The minimum direct gap and effective electron mass shown for these 6 crystals of three elements are calculated values, obtained with LDA in SIESTA. Before these calculations, the crystal structures were relaxed with HSE06+D3.

| crystal | structure | minimum direct gap (eV) | electron mass (mₑ) |
|---|---|---|---|
| ZnH6C2 | P2_1/c | 4.3 | 0.62 |
| FeC5O5 | C2/c | 3.7 | 5.03 |
| MoH3F3 | R3m | 2.8 | 2.44 |
| ScSiTe3 | P-31m | 0.8 | 0.52 |
| Bi2TeSe2 | R-3m | 0.8 | 0.12 |
| InGeTe3 | R-3 | 0.5 | 0.08 |

InGeTe3 has the smallest minimum direct gap in the set, 0.5 eV, while that of ZnH6C2 is the largest, at 4.3 eV. Sorting the table by minimum direct gap reveals a broad trend: crystals with a larger minimum direct gap mostly have a larger effective electron mass too. ZnH6C2 and FeC5O5 do not fit the pattern. The minimum direct gap of ZnH6C2, 4.3 eV, is larger than that of FeC5O5, 3.7 eV, but its effective electron mass is smaller: 0.62 mₑ versus 5.03 mₑ. The 3 crystals that contain tellurium have a mean minimum direct gap of 0.7 eV, against 3.6 eV for the rest.